Log entry: formation energy, volume per atom and density of crystals of four elements

Table of formation energy, volume per atom and density for 10 crystals of four elements. The calculations were done in VASP 6.6.1 with PBEsol. Mean atomic mass comes straight from the formula, not from the calculations.

| crystal | structure | formation energy (eV/atom) | volume per atom (Å³) | mean atomic mass (u) | density (g/cm³) |
|---|---|---|---|---|---|
| AlGa3Hg2Se4 | Cm | -0.4172 | 26.5 | 95.3 | 5.976 |
| Mn2CdPtSb2 | Cm | 0.1175 | 21.5 | 110.1 | 8.515 |
| AlGa7As5N3 | Cm | -0.2068 | 17.9 | 58.2 | 5.388 |
| V2AgBiO7 | C2 | -1.8796 | 14.8 | 48.2 | 5.398 |
| ReWMo2O12 | I4mm | -1.9631 | 13.7 | 47.1 | 5.706 |
| TaSnPb2O6 | Fm-3m | -1.7858 | 13.6 | 81.0 | 9.912 |
| TiTa5C3N3 | Imm2 | -0.7935 | 11.5 | 85.9 | 12.353 |
| Co2Ni6Si3Ge | P3m1 | -0.4902 | 10.7 | 52.2 | 8.076 |
| Ta2CrW3C6 | Cm | -0.1685 | 10.3 | 86.5 | 13.912 |
| Co4NiPt3B4 | Amm2 | -0.1458 | 9.9 | 76.9 | 12.844 |

The volume per atom runs from 9.9 Å³ for Co4NiPt3B4 up to 26.5 Å³ for AlGa3Hg2Se4. There is a general tendency for a higher density to come with a smaller volume per atom.

Not every pair follows it. For Mn2CdPtSb2 the density is 8.515 g/cm³ and for ReWMo2O12 it is 5.706 g/cm³, but the volume per atom of Mn2CdPtSb2 (21.5 Å³) is larger than that of ReWMo2O12 (13.7 Å³). For Mn2CdPtSb2, the larger volume per atom is outweighed by heavier atoms: a mean atomic mass of 110.1 u, compared with 47.1 u for ReWMo2O12. That is why Mn2CdPtSb2 is the denser of the two.